### Maximum zone-centre phonon frequency without LO shift and refractive index for a set of crystals of space group P-4m2

For 12 crystals of space group P-4m2 I calculated the maximum zone-centre phonon frequency without LO shift and refractive index with r2SCAN, running the calculations in the unnamed code. The table lists the results.

```json
[
  {"crystal": "ZrHfO4", "max. phonon at Γ, no LO shift (cm⁻¹)": 659.69, "long-wavelength refractive index": 2.214},
  {"crystal": "InAlN2", "max. phonon at Γ, no LO shift (cm⁻¹)": 647.58, "long-wavelength refractive index": 2.381},
  {"crystal": "Al2Ga2As3P", "max. phonon at Γ, no LO shift (cm⁻¹)": 427.10, "long-wavelength refractive index": 3.058},
  {"crystal": "AlInP2", "max. phonon at Γ, no LO shift (cm⁻¹)": 413.01, "long-wavelength refractive index": 2.889},
  {"crystal": "Al3CuAs2Se2", "max. phonon at Γ, no LO shift (cm⁻¹)": 403.52, "long-wavelength refractive index": 2.754},
  {"crystal": "Al3AgAs2Se2", "max. phonon at Γ, no LO shift (cm⁻¹)": 403.51, "long-wavelength refractive index": 2.656},
  {"crystal": "ZrTiCo2P2", "max. phonon at Γ, no LO shift (cm⁻¹)": 391.20, "long-wavelength refractive index": 4.111},
  {"crystal": "Ca2CdSe2F2", "max. phonon at Γ, no LO shift (cm⁻¹)": 336.14, "long-wavelength refractive index": 2.163},
  {"crystal": "CdZnS2", "max. phonon at Γ, no LO shift (cm⁻¹)": 308.24, "long-wavelength refractive index": 2.345},
  {"crystal": "ZrTiCo2As2", "max. phonon at Γ, no LO shift (cm⁻¹)": 296.39, "long-wavelength refractive index": 4.179},
  {"crystal": "Zn2SeS", "max. phonon at Γ, no LO shift (cm⁻¹)": 285.45, "long-wavelength refractive index": 2.430},
  {"crystal": "Ba2CdSe2F2", "max. phonon at Γ, no LO shift (cm⁻¹)": 282.11, "long-wavelength refractive index": 2.120}
]
```

The maximum zone-centre phonon frequency without LO shift and the refractive index appear unrelated in this set of crystals. Averaged over the 3 crystals that contain cadmium, the maximum zone-centre phonon frequency without LO shift is 308.83 cm⁻¹. For the rest it is 436.38 cm⁻¹.